### Elastic constant C11 and lattice parameter a of crystals of space group R-3 that contain oxygen

In this example we look at 8 crystals of space group R-3 that contain oxygen. For each of them the table gives the elastic constant C11 and lattice parameter a, all calculated with rigid-ion Morse using LAMMPS 22 Jul 2025.

| crystal | C11 (GPa) | a (Å) |
|---|---|---|
| Li8GeO6 | 187.74 | 5.41 |
| BaSnO3 | 179.69 | 5.63 |
| MgSiO3 | 361.63 | 4.82 |
| ZnSnO3 | 289.82 | 5.25 |
| ZrCoO3 | 274.32 | 5.38 |
| ZnSiO3 | 378.76 | 4.80 |
| MgGeO3 | 378.97 | 4.96 |
| MgSnO3 | 286.41 | 5.28 |

Of all the crystals listed, BaSnO3 has the largest lattice parameter a (5.63 Å) and ZnSiO3 the smallest (4.80 Å). In most cases, the crystal with the higher elastic constant C11 of a pair is also the one whose lattice parameter a is smaller, so one property tends to fall as the other rises. We should not expect the rule to hold for every pair. For MgGeO3 and MgSiO3, the elastic constant C11 values are 378.97 GPa and 361.63 GPa, so MgGeO3 has the higher one, but the lattice parameter a values are 4.96 Å and 4.82 Å, and the lattice parameter a of MgGeO3 is larger.